This table covers 7 films that contain cobalt. Its columns give the work function, surface energy and density of states near the Fermi level, computed with PBE using GPAW 26.7.0.

\begin{tabular}{lrrrrr}
\hline
crystal & crystal structure & film & work function (eV) & surface energy (J/m²) & DOS within 0.2 eV of the Fermi level (states/eV per atom) \\
\hline
CoPtSeO(11-20) & R3m & 4.7 Å & 5.003 & 0.6 & 0.97 \\
CoTe2(110) & Pa-3 & 6.7 Å & 4.704 & 0.6 & 0.86 \\
CoCu3(110) & Fm-3m & 4.1 Å & 4.697 & 1.4 & 1.04 \\
TiBeCo2(110) & Heusler & 7.9 Å & 4.466 & 2.5 & 0.66 \\
CoNiSiGe(001) & P2\_1/m & 5.9 Å & 4.344 & 1.6 & 0.68 \\
CoSn2(101) & I4/mcm & 6.2 Å & 4.242 & 0.7 & 0.80 \\
Ga2Co(001) & P4/mmm & 22.8 Å & 4.174 & 1.1 & 0.54 \\
\hline
\end{tabular}

CoCu3(110) has the highest density of states near the Fermi level here, 1.04 states/eV per atom. Ga2Co(001) has the lowest, 0.54 states/eV per atom. Now compare the density of states near the Fermi level with the work function. Crystals whose density of states near the Fermi level is higher mostly have a larger work function too. This is a tendency, not a strict rule. Not every pair follows this. For CoSn2(101), the density of states near the Fermi level is 0.80 states/eV per atom, above the 0.66 states/eV per atom of TiBeCo2(110). But the work function of CoSn2(101) is 4.242 eV, which is smaller than the 4.466 eV of TiBeCo2(110).